I used VASP with PBE to calculate the surface energy and band gap of 10 films that contain aluminium, and the table lists the results.

| crystal | crystal structure | film | surface energy (J/m²) | band gap (eV) |
|---|---|---|---|---|
| VAl3(100) | I4/mmm | 7.5 Å | 1.909 | 0.00 |
| MgAl2N2(11-20) | R-3m | 9.1 Å | 1.779 | 0.83 |
| InAlN2(100) | Pna2_1 | 5.8 Å | 1.453 | 1.23 |
| AlN(001) | rock salt | 6.1 Å | 1.329 | 3.17 |
| AlCo(10-11) | R-3m | 4.7 Å | 1.257 | 0.00 |
| Al2GaAsP2(010) | Imm2 | 11.8 Å | 0.913 | 1.06 |
| Al3Ga2As2P3(11-20) | R3m | 5.9 Å | 0.790 | 0.46 |
| AlGa2As3(100) | I-4m2 | 10.2 Å | 0.625 | 0.83 |
| Al2GaSbAs2(010) | Cm | 6.3 Å | 0.615 | 0.26 |
| Al5In2(11-20) | R-3m | 4.6 Å | 0.605 | 0.00 |

I find no clear connection between the surface energy and the band gap of these crystals. At 1.909 J/m², the surface energy of VAl3(100) is the highest in the set. The lowest surface energy belongs to Al5In2(11-20), with 0.605 J/m². Of the crystals in the table, 4 contain gallium. Their mean surface energy is 0.736 J/m², compared with 1.389 J/m² for the remaining ones.